### Calculated ionisation energy, minimum direct gap and electron affinity for films with (11-20) faces

We ran PW91 calculations in SIESTA 5.4.2 for 11 films with (11-20) faces, and the table shows the resulting ionisation energy, minimum direct gap and electron affinity.

| crystal | crystal structure | film | ionisation energy (eV) | minimum direct gap (eV) | electron affinity (eV) |
|---|---|---|---|---|---|
| MgTe(11-20) | wurtzite | 20.5 Å | 5.851 | 2.55 | 3.30 |
| Si(11-20) | P6_3/mmc | 9.5 Å, H-capped | 4.890 | 1.81 | 3.47 |
| MgSe(11-20) | wurtzite | 8.4 Å | 6.385 | 2.91 | 3.48 |
| MgZnO2(11-20) | P3m1 | 6.6 Å | 5.822 | 2.30 | 3.52 |
| CuCl(11-20) | wurtzite | 7.7 Å | 5.247 | 1.65 | 3.60 |
| MgZnSe2(11-20) | – | 8 Å, Se at the surface | 5.988 | 2.32 | 3.66 |
| In2PN(11-20) | P3m1 | 3.9 Å | 5.364 | 1.80 | 3.72 |
| ZnCdTe2(11-20) | R3m | 9.0 Å | 5.366 | 1.62 | 3.74 |
| Al2PN(11-20) | R3m | 6.9 Å | 5.185 | 1.39 | 3.81 |
| CdHgTeSe(11-20) | R3m | 6.8 Å | 5.182 | 1.27 | 3.92 |
| SiPbC2(11-20) | P3m1 | 3.4 Å | 4.816 | 0.88 | 4.27 |

There is a general trend in the table for the minimum direct gap to be smaller where the electron affinity is larger. An example that goes the other way: the electron affinity of MgZnSe2(11-20) (3.66 eV) is larger than that of Si(11-20) (3.47 eV), and still MgZnSe2(11-20) has a larger minimum direct gap, 2.32 eV compared with 1.81 eV. Although Si(11-20) and MgSe(11-20) match closely in electron affinity, at 3.47 eV and 3.48 eV, they differ clearly in minimum direct gap, at 1.81 eV and 2.91 eV.